We calculated the transverse speed of sound, maximum zone-centre phonon frequency without LO shift and minimum optical phonon frequency of 7 crystals that contain antimony with rev-vdW-DF2 in CP2K and list the results below.

| crystal | structure | transverse speed of sound (km/s) | max. phonon at Γ, no LO shift (cm⁻¹) | min. optical phonon at Γ (cm⁻¹) |
|---|---|---|---|---|
| RuSbAs | Pmn2_1 | 3.24 | 274.9 | 93.87 |
| Al3SbAs2 | Imm2 | 3.08 | 344.6 | 74.31 |
| RuSb2 | Pnnm | 2.97 | 232.2 | 88.02 |
| InBSbN | P3m1 | 2.64 | 823.7 | 64.44 |
| BaLiSb | P-6m2 | 2.16 | 339.7 | 77.24 |
| K2Sn2SbP | P3m1 | 2.00 | 262.5 | 38.01 |
| K2Pb2SbP | P3m1 | 1.57 | 231.8 | 30.52 |

Ordered by minimum optical phonon frequency, the crystals fall roughly into the same order of transverse speed of sound. The trend does not hold for RuSb2 relative to Al3SbAs2. The minimum optical phonon frequency is higher for RuSb2 (88.02 cm⁻¹) than for Al3SbAs2 (74.31 cm⁻¹), while the transverse speed of sound is lower for RuSb2 (2.97 km/s) than for Al3SbAs2 (3.08 km/s). No crystal in the table exceeds RuSbAs in transverse speed of sound, at 3.24 km/s, and none falls below K2Pb2SbP, at 1.57 km/s.